Here are mean nearest-neighbour distance and elastic constant C11 for 11 crystals that contain magnesium. None of these are measured. They were calculated with LDA in VASP.

| crystal | mean nearest-neighbour distance (Å) | C11 (GPa) |
|---|---|---|
| MgB2 (P6/mmm) | 1.991 | 456 |
| MgSnO3 (cubic perovskite) | 2.149 | 340 |
| MgSc (CsCl type) | 3.044 | 70 |
| MgZrInIr (F-43m) | 2.819 | 179 |
| LiMgN (half-Heusler) | 2.126 | 288 |
| MgZnSn2O6 (R3) | 2.020 | 313 |
| MgZrAlIr (F-43m) | 2.752 | 203 |
| MgSnN2 (R3m) | 2.031 | 240 |
| Mg3TeS2 (P3m1) | 2.476 | 79 |
| MgCdPI (P3m1) | 2.541 | 76 |
| Ca2MgO3 (P-3m1) | 2.249 | 249 |

Mean nearest-neighbour distance and elastic constant C11 tend to move in opposite directions. Where the mean nearest-neighbour distance is larger, the elastic constant C11 is usually lower. MgSnO3 and MgSnN2 are one exception. The mean nearest-neighbour distance of MgSnO3 is larger (2.149 Å against 2.031 Å). But its elastic constant C11 is higher (340 GPa against 240 GPa). The same happens with MgZrInIr and MgCdPI. Here MgZrInIr has a larger mean nearest-neighbour distance of 2.819 Å, while MgCdPI has 2.541 Å. Still, the elastic constant C11 of MgZrInIr is higher: 179 GPa, compared with 76 GPa for MgCdPI. The highest elastic constant C11 in the table belongs to MgB2. The lowest belongs to MgSc.

Not all of these crystals need to exist in practice. Calculations like these do not settle that, and some are only on paper.